# Calculated values of maximum shift of a host atom, outward shift of the neighbours and maximum gap near the Fermi level for point defects in crystals that contain selenium

The table collects the calculated maximum shift of a host atom, outward shift of the neighbours and maximum gap near the Fermi level of 12 point defects in crystals that contain selenium, obtained with rev-vdW-DF2 as implemented in VASP.

```
crystal,crystal structure,defect,max. shift of a host atom (Å),mean outward shift of neighbours (Å),max. gap near the Fermi level (eV)
Pb2SeS,P4/nmm,"Se-on-Pb antisite (next to 1 S and 5 Se), cell of 32 atoms",0.32,0.0,0.21
GeBiSbSe4,–,"Se-on-Sb antisite, sheet, cell of 28 atoms",0.26,0.1,0.46
WMoSe3S,P3m1,"Se-on-W antisite, cell of 24 atoms",0.19,0.1,0.27
Ga4SeS3,P3m1,"Ga-on-Se antisite, −0.8% biaxial strain in the (0001) plane, cell of 32 atoms",0.18,-0.1,0.34
GeSb2Se4,–,"Ge-on-Se antisite (site 4 of 4), sheet, cell of 28 atoms",0.18,-0.2,0.30
W3MoSe8,Pmm2,"Se vacancy (site 2 of 4), cell of 23 atoms",0.10,-0.1,0.57
W4Te7Se,Pm,"Se-on-Te antisite (site 4 of 7), cell of 24 atoms",0.06,0.0,0.77
W2TeSe3,P3m1,"Se-on-Te antisite (site 1 of 2), cell of 36 atoms",0.05,0.0,0.69
WSeS,P-6m2,"S vacancy, cell of 23 atoms",0.04,0.0,0.26
WMo3SeS7,Cm,"Se-on-S antisite (site 7 of 7), cell of 24 atoms",0.03,0.0,0.82
WMo3Te6Se2,Pm,"W-on-Mo antisite (site 2 of 3), cell of 24 atoms",0.01,0.0,0.72
WMoSe4,P-6m2,"W-on-Mo antisite, cell of 24 atoms",0.01,0.0,0.87
```

The maximum gap near the Fermi level is largest for the W-on-Mo antisite in WMoSe4 (0.87 eV) and smallest for the Se-on-Pb antisite in Pb2SeS (0.21 eV). An inverse relation between maximum shift of a host atom and maximum gap near the Fermi level is seen: the crystals with a larger maximum shift of a host atom mostly show a smaller maximum gap near the Fermi level. Counter to the trend, the Se-on-Sb antisite in GeBiSbSe4 shows a maximum gap near the Fermi level of 0.46 eV, which is larger than the 0.26 eV found for the S vacancy in WSeS, even though the Se-on-Sb antisite in GeBiSbSe4 has the larger maximum shift of a host atom (0.26 Å against 0.04 Å). When the table is divided into the 8 crystals that contain tungsten and the others, mean maximum gaps near the Fermi level of 0.62 eV and 0.33 eV are found, respectively.